Below, the table shows the band gaps of 9 crystals that contain sulfur, as we calculate them with LDA in GPAW 26.7.0. The calculations use crystal structures that we relax beforehand with PBEsol. We obtain the mean atomic mass from the formula, not from the calculations.

```
crystal,structure,band gap (eV),mean atomic mass (u)
HfSnS4,Imma,0.2,70.9
Mg6SeS5,P3m1,2.5,32.1
Na3LiGa4S8,P-4,2.5,38.2
TaCu3Se3S,R3m,1.5,80.1
Mg6TeSeS4,P3,2.4,40.1
MgCd2S3,I-4m2,1.5,57.6
HgPbSeS,Pmm2,0.0,129.7
ZnPbTeS,R3m,0.0,108.1
Mg2Zn2SeS3,P3m1,1.9,44.3
```

Averaged over the 4 crystals that contain magnesium, the band gap is 2.1 eV. For the remaining crystals, the mean is 0.8 eV. Most crystals follow one pattern here: the higher the mean atomic mass, the smaller the band gap. Compared with HfSnS4, TaCu3Se3S goes against the trend. It has a higher mean atomic mass, 80.1 u instead of 70.9 u, and still its band gap of 1.5 eV is larger than the 0.2 eV of HfSnS4.

Compared with measurements, band gaps from LDA usually come out smaller. Calculations of this kind do not show whether all of these crystals can be made, and some of them exist only on paper.